## Computed elastic constant C13, elastic constant C44, lattice parameter a and density for crystals of space group I-42d

We calculate elastic constant C13, elastic constant C44, lattice parameter a and density for 14 crystals of space group I-42d with PBE, running the unnamed code, and list the results below.

| crystal | C13 (GPa) | C44 (GPa) | a (Å) | density (g/cm³) |
|---|---|---|---|---|
| ZnSiP2 | 61 | 69.7 | 5.419 | 3.336 |
| ZnGeP2 | 52 | 62.7 | 5.500 | 4.049 |
| ZnSiAs2 | 48 | 55.2 | 5.669 | 4.552 |
| ZnSnP2 | 47 | 50.8 | 5.702 | 4.395 |
| ZnGeAs2 | 42 | 47.8 | 5.749 | 5.092 |
| InCuSe2 | 45 | 30.5 | 5.869 | 5.492 |
| InAgS2 | 46 | 22.8 | 5.927 | 4.715 |
| SiSe2 | 18 | 22.1 | 5.984 | 3.748 |
| GeSe2 | 15 | 15.8 | 6.071 | 4.308 |
| InAgSe2 | 39 | 19.7 | 6.194 | 5.458 |
| HfSe2 | 6 | 6.2 | 6.271 | 5.215 |
| SnSe2 | 11 | 9.2 | 6.299 | 4.426 |
| AgInTe2 | 31 | 18.7 | 6.568 | 5.660 |
| GeSn2N4 | 56 | 90.5 | 7.387 | 6.268 |

The table shows the elastic constant C13 mostly following the elastic constant C44: higher elastic constant C44, higher elastic constant C13. Compare ZnGeAs2 with InAgS2: the elastic constant C44 of ZnGeAs2 is higher (47.8 GPa against 22.8 GPa), and still its elastic constant C13 is lower, at 42 GPa against 46 GPa. We split the table: 6 crystals contain selenium and average 17.2 GPa for the elastic constant C44, the remaining ones 52.3 GPa.